The table below lists the volume per atom, formation energy and density of 15 crystals that contain rubidium. All values were calculated with r2SCAN in GPAW 26.7.0.

| crystal | volume per atom (Å³) | formation energy (eV/atom) | density (g/cm³) |
|---|---|---|---|
| RbSrCO3F (P-6m2) | 16.54 | -2.6117 | 3.62 |
| Rb2NbVO6 (Fm-3m) | 12.30 | -2.4104 | 5.55 |
| Rb2NbSbO6 (Fm-3m) | 12.97 | -2.1900 | 6.17 |
| Rb2IBr (P4/mmm) | 46.46 | -1.9606 | 3.38 |
| RbI (CsCl type) | 43.49 | -1.8356 | 4.05 |
| Rb2InCuCl6 (Fm-3m) | 25.70 | -1.6110 | 3.63 |
| Rb3SbBr6 (Fm-3m) | 42.98 | -1.5459 | 3.31 |
| CsRbPdCl6 (F-43m) | 28.63 | -1.4347 | 3.46 |
| Rb4TeS (R-3m) | 45.38 | -1.2018 | 3.06 |
| Rb2PbPBr (Cmmm) | 38.94 | -0.7333 | 4.17 |
| RbIrS2 (R-3m) | 24.76 | -0.5317 | 5.73 |
| RbBi2 (cubic Laves) | 37.33 | -0.3391 | 7.46 |
| Cs3RbH4 (Pm-3m) | 31.32 | -0.2550 | 3.24 |
| Rb2PtGe2 (P-3m1) | 42.12 | -0.1263 | 4.03 |
| RbLiH2 (P4/mmm) | 19.72 | -0.0630 | 1.99 |

The formation energy does not follow the density in any evident way. RbI and Rb2PtGe2 have nearly the same density, at 4.05 g/cm³ and 4.03 g/cm³. Their formation energies, however, differ clearly: -1.8356 eV/atom and -0.1263 eV/atom. A mean formation energy of -2.4040 eV/atom is found for the 3 crystals that contain oxygen. The rest of the table gives a mean of -0.9698 eV/atom. The formation energy ranges from -2.6117 eV/atom for RbSrCO3F to -0.0630 eV/atom for RbLiH2.

These calculations say nothing about whether every crystal listed can be made. Some of the crystals exist only on paper.